Bulk modulus, elastic constant C33 and Debye temperature in a set of crystals that contain lead

Using PET-OMat-S in UPET, the bulk modulus, elastic constant C33 and Debye temperature were calculated for 17 crystals that contain lead, and these values make up the table below.

| crystal | structure | bulk modulus (GPa) | C33 (GPa) | elastic Debye temperature (K) |
|---|---|---|---|---|
| KPb2Br5 | I4/mcm | 13.37 | 17 | 121.3 |
| Cs2HgPbBr6 | P4/mmm | 19.43 | 39 | 126.9 |
| Cs2MgPbBr6 | P4/mmm | 19.85 | 42 | 142.9 |
| ZnPb2Te2Se | I4/mmm | 22.90 | 52 | 149.6 |
| Li6ScPb | R-3m | 23.01 | 51 | 203.2 |
| CdPbTeSe | P3m1 | 31.76 | 37 | 75.9 |
| CaPbBi2 | P4/mmm | 38.28 | 49 | 111.2 |
| HfGe5Pb4 | I-4 | 39.73 | 50 | 133.4 |
| Pb5TeSe4 | R-3m | 43.33 | 59 | 175.2 |
| Sn2Pb2TeSe2S | P4/mmm | 46.11 | 112 | 192.2 |
| SnPb2SeS2 | I4/mmm | 48.69 | 119 | 203.0 |
| GePb3C2 | P6_3mc | 52.96 | 77 | 178.6 |
| MgPb2S3 | P-3m1 | 57.23 | 104 | 251.4 |
| IrPb | NiAs type | 120.04 | 201 | 193.2 |
| Nb2PbC | P6_3/mmc | 130.93 | 193 | 344.9 |
| Si5SnPbC5 | P3 | 141.45 | 321 | 602.2 |
| GaPb2SbO6 | P4/mmm | 143.20 | 220 | 418.2 |

There is a tendency in the table for a higher Debye temperature to go together with a higher elastic constant C33, even if not every crystal fits it. An example that breaks the trend is Li6ScPb, whose Debye temperature of 203.2 K is higher than the 192.2 K of Sn2Pb2TeSe2S, but whose elastic constant C33 of 51 GPa is lower than the 112 GPa of Sn2Pb2TeSe2S. This is not the only exception, as the values for MgPb2S3 and IrPb show too: at 251.4 K, the Debye temperature of MgPb2S3 is higher than the 193.2 K of IrPb, but the elastic constant C33 of MgPb2S3, 104 GPa, is lower than the 201 GPa of IrPb. A mean Debye temperature of 375.2 K is found for the 3 crystals that contain carbon, against 178.4 K for all the others. At 602.2 K, the Debye temperature of Si5SnPbC5 is the highest in the table, whereas CdPbTeSe has the lowest Debye temperature, with 75.9 K.